**Bismuth-doped crystals: change in volume per atom and substitution energy**

Calculated values of the change in volume per atom and substitution energy follow for 14 bismuth-doped crystals. The method is PET-OMat-S, and the program is UPET.

\begin{tabular}{lrrrr}
\hline
crystal & crystal structure & defect & change in volume (\%) & substitution energy (eV) \\
\hline
PbF2 & Pnma & Bi-doped, cell of 24 atoms & -1.509 & 1.9 \\
PbSe & rock salt & Bi-doped, cell of 32 atoms & -0.088 & 0.7 \\
ZnCdO2 & P3m1 & Bi-doped, cell of 36 atoms & 1.125 & 0.4 \\
CdSnAs2 & I-42d & Bi-doped, cell of 32 atoms & 1.239 & 1.0 \\
LiNbO3 & R3c & Bi-doped, cell of 40 atoms & 1.367 & 6.6 \\
Cu2HgSiTe4 & I-42m & Bi-doped, cell of 40 atoms & 1.370 & 0.9 \\
Ta2NbN3 & P3 & Bi-doped, cell of 36 atoms & 1.765 & 5.1 \\
WSiGe & Cm & Bi-doped, cell of 36 atoms & 2.874 & 3.4 \\
SrSnB2O6 & R-3 & Bi-doped, cell of 40 atoms & 2.926 & 2.4 \\
ZnS & zinc blende & Bi-doped, cell of 32 atoms & 3.615 & 3.7 \\
TiSi & Cmmm & Bi-doped, cell of 32 atoms & 4.668 & 2.1 \\
PtN2 & Pa-3 & Bi-doped, cell of 24 atoms & 5.481 & 2.9 \\
MgZnSi2O6 & R3 & Bi-doped, cell of 40 atoms & 5.990 & 6.9 \\
KMgF3 & cubic perovskite & Bi-doped, cell of 35 atoms & 8.267 & 6.6 \\
\hline
\end{tabular}

Highest value of substitution energy: Bi-doped MgZnSi2O6, 6.9 eV. Lowest value: Bi-doped ZnCdO2, 0.4 eV. In most cases, a crystal whose change in volume per atom is larger also has a higher substitution energy. Bi-doped TiSi and Bi-doped LiNbO3 run against this tendency. Bi-doped TiSi has the larger change in volume per atom, 4.668 % against 1.367 %, but its substitution energy, 2.1 eV, is lower than the 6.6 eV of Bi-doped LiNbO3. The same deviation also occurs for Bi-doped PtN2 and Bi-doped Ta2NbN3. With 5.481 %, Bi-doped PtN2 has the larger change in volume per atom of the two (Bi-doped Ta2NbN3: 1.765 %), yet its substitution energy of 2.9 eV is lower than the 5.1 eV of Bi-doped Ta2NbN3.